## Results of a calculation of minimum direct gaps for crystals that contain antimony

The following table gives calculated values of minimum direct gaps for 7 crystals that contain antimony. The calculations were carried out in GPAW 26.7.0 at the HSE06@PBE level. The geometries entering the calculations had been obtained earlier by relaxation with r2SCAN. The mean atomic mass listed for each crystal follows from its formula alone and does not come from the calculations.

| crystal | minimum direct gap (eV) | mean atomic mass (u) |
|---|---|---|
| AlSbO4 (P3_121) | 4.7 | 35 |
| NaSbN2 (R-3m) | 3.1 | 43 |
| K3SbCl6 (Fm-3m) | 4.2 | 45 |
| RbSn2Sb3O12 (R-3) | 3.6 | 49 |
| Al2SbP (P3m1) | 0.9 | 52 |
| Ga2SbP (Pmm2) | 0.8 | 73 |
| AlGa2Sb2As (Imm2) | 0.8 | 81 |

A general tendency emerges from the data, in that a lower mean atomic mass is usually found in crystals with a larger minimum direct gap. An exception to the trend appears when K3SbCl6 is compared with NaSbN2. The minimum direct gap of K3SbCl6, 4.2 eV, is larger than that of NaSbN2, 3.1 eV, and still its mean atomic mass is higher, 45 u against 43 u.